## Minimum optical phonon frequency and formation energy calculated for crystals of space group Pm

The table gives the minimum optical phonon frequency and formation energy calculated for 13 crystals of space group Pm. The calculations were performed with GPAW at the PBEsol level. The mean atomic mass in the table is not a result of the calculations but follows directly from the chemical formula.

| crystal | mean atomic mass (u) | min. optical phonon at Γ (cm⁻¹) | formation energy (eV/atom) |
|---|---|---|---|
| SiGe | 50.4 | 62.53 | 0.0164 |
| Bi3Sb | 187.2 | 23.12 | 0.0081 |
| GeSnTe2 | 111.6 | 39.02 | −0.1804 |
| Al4SbAs2P | 51.3 | 53.25 | −0.3606 |
| Al8SbAs7 | 53.9 | 52.78 | −0.3770 |
| Mg4CdHgAs4 | 71.0 | 20.99 | −0.3928 |
| GeSnS2 | 63.9 | 37.14 | −0.3991 |
| ZnSnSe2 | 85.5 | 57.38 | −0.4171 |
| Mg4ZnCdAs4 | 57.5 | 39.14 | −0.4472 |
| Al8As5P3 | 42.7 | 60.67 | −0.4798 |
| Al4SeS3 | 35.4 | 64.73 | −0.7533 |
| CdGeH2O4 | 31.4 | 115.45 | −1.3367 |
| MgZn2CdO4 | 41.4 | 67.51 | −1.6274 |

A tendency for the minimum optical phonon frequency to be lower in crystals whose mean atomic mass is higher can be seen in the table. A deviation is observed for ZnSnSe2 compared with Mg4ZnCdAs4. Its mean atomic mass is higher (85.5 u against 57.5 u), but its minimum optical phonon frequency (57.38 cm⁻¹) is higher than that of Mg4ZnCdAs4 (39.14 cm⁻¹). The trend is not followed by GeSnTe2 and Mg4CdHgAs4 either. With 111.6 u, GeSnTe2 has the higher mean atomic mass of the two (compared with 71.0 u for Mg4CdHgAs4), but its minimum optical phonon frequency of 39.02 cm⁻¹ is higher than that of Mg4CdHgAs4, 20.99 cm⁻¹.